Computed values of minimum direct gaps for crystals of four elements

For 19 crystals of four elements, the table gives the minimum direct gaps as calculated with LDA in Elk 10.4.9. The structures entering these calculations are those obtained earlier by relaxation with PBE+D3(BJ). Mean atomic masses are given by the formula of each crystal and are not calculated results.

```
crystal      structure  minimum direct gap (eV)  mean atomic mass (u)
GeSnSe2S2           Pm                     0.21                 68.90
BiSbTeSe2          R3m                     0.27                123.26
ZnCdTeSe          Pmm2                     0.31                 96.09
ScAsTe2Se          R3m                     0.37                 90.81
Mo2TeSeS2         P3m1                     0.56                 77.10
HfPtSe2S2           Pm                     0.63                 99.27
Mo4Te2Se3S3       P3m1                     0.67                 81.01
SrHgPBr           Pmm2                     0.76                 99.77
InSbTeSe2          R3m                     0.96                104.42
ScSbTeSe2          R3m                     1.13                 90.45
ZrHfSeS3          P3m1                     1.14                 74.14
W3MoSe4S4           Pm                     1.16                 90.97
WMoTe2Se2         P3m1                     1.20                115.49
WMoTeS3           P3m1                     1.24                 83.93
ZnBeTeSe          Pmm2                     1.30                 70.24
WMoTeSe3          P3m1                     1.33                107.38
AlGaSeS           P3m1                     1.45                 51.93
WMoSe3S           P3m1                     1.46                 91.46
Li2CuBr2Cl        P3m1                     2.10                 45.45
```

The table shows no clear relation between mean atomic mass and minimum direct gap. With 2.10 eV, Li2CuBr2Cl has the largest minimum direct gap of all, while the minimum direct gap of GeSnSe2S2, 0.21 eV, is the smallest in the table.